For 10 crystals with the hcp structure we list here the volume per atom and density, which were obtained from calculations with PBE+D3, carried out in ABINIT.

| crystal | volume per atom (Å³) | density (g/cm³) |
|---|---|---|
| Be | 7.6 | 1.98 |
| Ir | 14.2 | 22.53 |
| Pd | 14.7 | 11.99 |
| Pt | 15.2 | 21.28 |
| Al | 16.2 | 2.76 |
| Ta | 18.1 | 16.55 |
| Ge | 18.7 | 6.45 |
| Hf | 21.8 | 13.61 |
| Zr | 22.5 | 6.73 |
| Tl | 29.9 | 11.35 |

In this table the volume per atom does not follow the density in any evident manner. The relation used here is simple: density is mean atomic mass divided by volume per atom, and with mass in u and volume in Å³ the result becomes g/cm³ on multiplication by 1.6605.